Volume per atom and density across a set of crystals that contain gold

For 15 crystals that contain gold, the table gives volume per atom and density as calculated with PBE in VASP. The mean atomic mass needs no calculation of the crystal, since the formula fixes it.

| crystal | volume per atom (Å³) | mean atomic mass (u) | density (g/cm³) |
|---|---|---|---|
| In3Au8Bi (P-6m2) | 20.58 | 177.4 | 14.313 |
| Zn2Au3 (R-3m) | 16.90 | 144.3 | 14.178 |
| In2Au (P4/nmm) | 24.18 | 142.2 | 9.764 |
| AuPdSn2 (P-3m1) | 22.06 | 135.2 | 10.178 |
| Sr3Au2 (R-3) | 33.95 | 131.4 | 6.426 |
| RbAu3O2 (P-3m1) | 26.94 | 118.1 | 7.278 |
| ScGaAu (P6_3mc) | 18.70 | 103.9 | 9.226 |
| Zn3Au (R-3m) | 15.95 | 98.3 | 10.232 |
| Na2CdAu4S4 (Ibam) | 23.24 | 97.7 | 6.979 |
| Al2In2CoAu (R-3m) | 20.01 | 89.9 | 7.461 |
| BaAu2O4 (I4_1/a) | 15.97 | 85.0 | 8.843 |
| AlAuSeS (R3m) | 18.90 | 83.7 | 7.359 |
| Mg4Cu3AuSn4 (P-43m) | 21.03 | 80.0 | 6.316 |
| Ca2Au3Sb3O8 (R32) | 15.31 | 72.8 | 7.894 |
| Na2InAuP2 (P-4m2) | 21.64 | 70.0 | 5.367 |

Of the crystals in the table, In3Au8Bi has the highest density, 14.313 g/cm³, and Na2InAuP2 the lowest density, 5.367 g/cm³. The density and the mean atomic mass tend to rise together: a crystal whose density is higher usually has a higher mean atomic mass. BaAu2O4 runs against this: its density is higher than that of Sr3Au2 (8.843 g/cm³ against 6.426 g/cm³), yet its mean atomic mass, 85.0 u, is lower than the 131.4 u of Sr3Au2. Comparing volumes per atom, 33.95 Å³ for Sr3Au2 and 15.97 Å³ for BaAu2O4, shows why Sr3Au2 is the less dense crystal despite its heavier atoms. Density is mean atomic mass divided by volume per atom, and here the volume difference wins. Ca2Au3Sb3O8 and Na2CdAu4S4 also go against the tendency. The density of Ca2Au3Sb3O8 is higher, 7.894 g/cm³ compared with 6.979 g/cm³, but the mean atomic mass of Ca2Au3Sb3O8 is lower, 72.8 u compared with 97.7 u. The volume per atom explains it. For Na2CdAu4S4 it is 23.24 Å³, for Ca2Au3Sb3O8 only 15.31 Å³. With density given by mean atomic mass over volume per atom, the extra room in Na2CdAu4S4 makes it the less dense crystal even though its atoms are heavier. A clear contrast appears between Sr3Au2 and Mg4Cu3AuSn4: nearly equal in density (6.426 g/cm³, 6.316 g/cm³), they differ in mean atomic mass (131.4 u, 80.0 u).

With PBE, volumes usually come out slightly larger than measured, which makes the densities slightly too low.